Elemental crystals: Fermi velocity and density of states near the Fermi level

The table lists Fermi velocity and density of states near the Fermi level for 10 elemental crystals. I calculated all values with r2SCAN in VASP. Structural relaxation was done separately, with LDA.

| crystal | mean Fermi velocity (×10⁵ m/s) | DOS within 0.2 eV of the Fermi level (states/eV per atom) |
|---|---|---|
| Dy (hcp) | 1.4 | 2.7 |
| Tm (hcp) | 1.1 | 2.2 |
| Ni (bcc) | 3.2 | 1.7 |
| Nb (bcc) | 6.2 | 1.4 |
| Ni (fcc) | 3.6 | 1.2 |
| Fe (hcp) | 4.0 | 1.1 |
| Ni (I4/mmm) | 4.1 | 1.0 |
| Fe (bcc) | 3.9 | 0.9 |
| Au (fcc) | 14.4 | 0.3 |
| Ag (fcc) | 15.1 | 0.2 |

- The Fermi velocity is highest for Ag, with 15.1 ×10⁵ m/s, and lowest for Tm, with 1.1 ×10⁵ m/s.
- Crystals with a higher Fermi velocity mostly have a lower density of states near the Fermi level.
- Nb and Fe (bcc) go against this. Nb has the higher Fermi velocity (6.2 ×10⁵ m/s against 3.9 ×10⁵ m/s), yet its density of states near the Fermi level is higher: 1.4 states/eV per atom against 0.9 states/eV per atom.